## Crystals that contain manganese: net spin moment per atom and band gap

The table covers 11 crystals that contain manganese. Its columns give the net spin moment per atom and band gap, as calculated with LDA+U in GPAW 26.7.0. Before the calculations, all structures were relaxed with PBEsol.

```
crystal,structure,net moment per atom (μB),band gap (eV)
Rb2MnF6,Fm-3m,0.33,3.8
CeMnAsO,P4/nmm,0.99,0.0
CsRbMnHgF6,F-43m,0.30,1.0
MnAl2O4,spinel,0.00,3.2
MnO2,rutile,0.00,0.2
MnGa2O4,spinel,0.00,1.8
MnInF4,P-43m,0.75,0.0
CsRbMnHgF6,P4/nmm,0.30,1.2
CsRbMnHgF6,P4_2/mmc,0.50,0.0
Mn3O4,Fd-3m,0.43,0.0
NaMnO2,P-1,0.00,2.5
```

The table shows a tendency. The larger the net spin moment per atom, the smaller the band gap, in most cases. Rb2MnF6 and MnO2 are an exception. Rb2MnF6 has the larger net spin moment per atom (0.33 μB against 0.00 μB). Yet its band gap is larger, at 3.8 eV against 0.2 eV.

Calculations of this kind do not show whether all of these crystals can be made. Some of them exist only on paper.